# Crystals of space group Cm, minimum direct gap and effective electron mass

Calculated minimum direct gap and effective electron mass for 8 crystals of space group Cm (PBEsol, GPAW with local orbitals). Mean atomic masses were taken from the formulae and are not outputs of the runs. Whether every crystal here can be made is not something these calculations show. Some are purely on paper.

```
crystal      minimum direct gap (eV)  mean atomic mass (u)  electron mass (mₑ)
Al2Ga5InAs8                      0.4                    70                0.04
Au5PS4Cl2                        1.4                   101                0.43
Al6Sb5As                         0.9                    70                0.12
Mg5SeS4                          2.8                    33                0.23
Al3Ga2InAs6                      0.8                    65                0.07
Pb4Te2SeS                        1.0                   149                0.40
Zn4Te2SeS                        0.9                    78                0.11
B6Sb5As                          1.1                    62                0.30
```

Au5PS4Cl2 has the largest effective electron mass, at 0.43 mₑ. Al2Ga5InAs8 has the smallest, at 0.04 mₑ. Where the minimum direct gap is larger, the effective electron mass tends to be larger as well. The trend fails for Mg5SeS4 and Pb4Te2SeS. Although the minimum direct gap of Mg5SeS4 is larger (2.8 eV, against 1.0 eV), its effective electron mass is smaller, at 0.23 mₑ against 0.40 mₑ. The 3 crystals that contain aluminium have a mean effective electron mass of 0.08 mₑ, the others one of 0.29 mₑ.